Listed here are maximum atomic spin moments for 10 crystals of space group R-3c. They were obtained from calculations with VASP at the r2SCAN level. The calculations were performed on structures previously relaxed with PBE+U. Mean atomic masses in the table are derived from the formulae, not from the calculations.

```
crystal    mean atomic mass (u)  max. spin moment of an atom (μB)
VBO3                         22                               1.9
CaNi2B2O7                    24                               1.9
Ca3CoNiO6                    30                               1.7
SrNi3O4                      41                               0.9
CdCo3O4                      44                               2.4
Sr3MnPdO6                    47                               4.5
BaHfNi2O6                    53                               1.0
Sr3CrIrO6                    55                               2.9
Ba4VO6                       63                               1.0
Ba4CrO6                      63                               2.1
```

Of the crystals listed, Sr3MnPdO6 has the largest maximum atomic spin moment, at 4.5 μB, and SrNi3O4 the smallest, at 0.9 μB. Sorting the crystals by maximum atomic spin moment gives no systematic ordering of the mean atomic mass. A mean maximum atomic spin moment of 1.4 μB is found for the 4 crystals that contain nickel, and one of 2.5 μB for the rest.